### Net spin moment per atom, lattice parameter a and degree of spin polarisation near the Fermi level of crystals of the NiAs type

Below are 7 crystals of the NiAs type. For each one the table gives the net spin moment per atom, lattice parameter a and degree of spin polarisation near the Fermi level, as calculated with PBEsol in VASP.

| crystal | net moment per atom (μB) | a (Å) | degree of spin polarisation (%) |
|---|---|---|---|
| GdN | 3.50 | 3.42 | 99.07 |
| CoPd | 1.11 | 2.65 | 73.98 |
| FeAs | 0.43 | 3.59 | 33.54 |
| AlCo | 0.28 | 2.68 | 22.81 |
| CrAs | 1.12 | 3.58 | 22.00 |
| CoRu | 0.60 | 2.60 | 14.58 |
| MnP | 0.56 | 3.18 | 10.99 |

At the top end of the lattice parameter a range sits FeAs with 3.59 Å, and at the bottom end sits CoRu with 2.60 Å. No clear pattern connects degree of spin polarisation near the Fermi level with lattice parameter a across the table.